# Formation energy, mean nearest-neighbour distance, density and maximum atomic spin moment of crystals of three elements, calculated

Calculated values of formation energy, mean nearest-neighbour distance, density and maximum atomic spin moment follow for 10 crystals of three elements. Method: PBE. Program: VASP.

```
crystal    structure  formation energy (eV/atom)  mean nearest-neighbour distance (Å)  density (g/cm³)  max. spin moment of an atom (μB)
VNi2Pb       Heusler                        0.21                               2.6726            10.61                               1.3
MnNiSb2        P-3m1                       −0.12                               2.6576             7.91                               3.0
MnCdS2         P-3m1                       −0.47                               2.6515             4.97                               4.3
KCrS2           R-3m                       −0.94                               2.6229             3.12                               3.0
MgMnS2          C2/m                       −0.96                               2.5957             3.38                               4.3
BaFe2As2      I4/mmm                       −0.56                               2.5635             6.56                               1.4
Al5Co3Ni2      P-6m2                        0.05                               2.5321             5.36                               1.8
TaCo6W        P4/mmm                       −0.15                               2.5320            12.64                               0.3
MnZn4S5         P3m1                       −0.74                               2.3667             3.84                               4.3
Fe5SnB2       I4/mcm                       −0.10                               2.1242             7.57                               2.1
```

The mean nearest-neighbour distance of VNi2Pb is the largest in the set (2.6726 Å). The mean nearest-neighbour distance of Fe5SnB2 is the smallest (2.1242 Å). The mean nearest-neighbour distance does not follow the formation energy in any clear way in this set.